## Calculated minimum direct gap and isotopically pure lattice thermal conductivity at 300 K of crystals of two elements

The table lists the minimum direct gap and isotopically pure lattice thermal conductivity at 300 K of 14 crystals of two elements. All values were calculated with rVV10 in the unnamed plane-wave code.

| crystal | minimum direct gap (eV) | lattice thermal conductivity at 300 K, single isotopes (W/(m K)) |
|---|---|---|
| BN (zinc blende) | 8.8 | 1530.1 |
| BN (wurtzite) | 8.2 | 1079.0 |
| BN (P-6m2) | 4.4 | 278.1 |
| HfS2 (CdI2 type) | 1.8 | 10.4 |
| WS2 (R3m) | 1.8 | 138.3 |
| WS2 (P6_3/mmc) | 1.7 | 139.8 |
| MoS2 (P6_3/mmc) | 1.6 | 64.3 |
| WSe2 (P6_3mc) | 1.4 | 29.1 |
| WSe2 (P6_3/mmc) | 1.4 | 33.1 |
| MoSe2 (P6_3/mmc) | 1.3 | 29.6 |
| MoTe2 (P6_3mc) | 0.9 | 13.5 |
| WTe2 (P6_3/mmc) | 0.9 | 14.9 |
| HfS2 (Fd-3m) | 0.6 | 4.0 |
| InS (R3m) | 0.4 | 9.4 |

The isotopically pure lattice thermal conductivity at 300 K tends to follow the minimum direct gap. It is mostly higher where the minimum direct gap is larger. HfS2 (CdI2 type) is an exception. Its minimum direct gap is larger than that of WSe2 (P6_3/mmc), 1.8 eV against 1.4 eV. Yet its isotopically pure lattice thermal conductivity at 300 K is lower, 10.4 W/(m K) against 33.1 W/(m K). One element moves down a group in the series WS2 (P6_3/mmc) 139.8 W/(m K), WSe2 (P6_3/mmc) 33.1 W/(m K), WTe2 14.9 W/(m K). The isotopically pure lattice thermal conductivity at 300 K goes down every time. The isotopically pure lattice thermal conductivity at 300 K is highest for BN (zinc blende) and lowest for HfS2 (Fd-3m). The values are 1530.1 W/(m K) and 4.0 W/(m K). The mean isotopically pure lattice thermal conductivity at 300 K is 962.4 W/(m K) for the 3 crystals that contain boron. It is 44.2 W/(m K) for the remaining ones.